# Computed density of states near the Fermi level and surface energy of selected films with (100) faces that contain aluminium

This section collects density of states near the Fermi level and surface energy for 20 films with (100) faces that contain aluminium. All values are my own PBEsol results from GPAW.

```
crystal           crystal structure    film  DOS within 0.2 eV of the Fermi level (states/eV per atom)  surface energy (J/m²)
NaAlGe(100)                  P4/nmm   8.3 Å                                                       0.14                    0.6
AlGa2Bi3(100)                 I-4m2   6.7 Å                                                       0.18                    0.5
AlBP2(100)                     C2/m   5.9 Å                                                       0.23                    0.7
AlSb(100)                     I-4m2   5.4 Å                                                       0.32                    0.4
Al3Cu2Ir(100)                  Cmmm   4.2 Å                                                       0.38                    1.5
Al3Sn(100)                   I4/mmm  10.6 Å                                                       0.40                    0.7
AlCuAg2(100)                  I-4m2   7.7 Å                                                       0.41                    1.4
Al2NiPt(100)                 Pmn2_1   8.2 Å                                                       0.42                    1.8
Al4Ag(100)                     C2/m  12.3 Å                                                       0.43                    1.1
Al4CuAu(100)                   I422   6.1 Å                                                       0.46                    1.2
BaAl4(100)                   I4/mmm   9.0 Å                                                       0.49                    0.9
YAlSi(100)                     Cmcm   4.0 Å                                                       0.49                    1.4
AlPb(100)                      C2/m  15.8 Å                                                       0.49                    0.5
Al6In(100)                     C2/m   9.4 Å                                                       0.51                    0.9
Al3NiPtRh(100)                 Amm2   4.2 Å                                                       0.57                    1.7
TaAlGa2(100)                  I-4m2   3.8 Å                                                       0.63                    2.0
Al6Co2RhRu3(100)               P2/m  18.6 Å                                                       0.66                    2.5
Al3NiRu2(100)                  Cmmm   6.2 Å                                                       0.76                    2.5
Ti3TaAl6Ni2(100)               P2/m  13.5 Å                                                       0.78                    1.8
AlCoAg(100)                    I4mm   5.8 Å                                                       1.12                    1.9
```

Of all entries, AlCoAg(100) shows the highest density of states near the Fermi level (1.12 states/eV per atom) and NaAlGe(100) the lowest (0.14 states/eV per atom). Where the density of states near the Fermi level is higher, the surface energy tends to be higher too. AlPb(100) goes against this. Its density of states near the Fermi level is higher than that of Al3Cu2Ir(100) (0.49 states/eV per atom against 0.38 states/eV per atom), yet its surface energy is lower (0.5 J/m² against 1.5 J/m²). There is a further exception in my results. For Al6In(100) I obtain a density of states near the Fermi level of 0.51 states/eV per atom and a surface energy of 0.9 J/m², whereas for Al2NiPt(100) the values are 0.42 states/eV per atom and 1.8 J/m². So Al6In(100) has the higher density of states near the Fermi level, yet its surface energy is lower than that of Al2NiPt(100).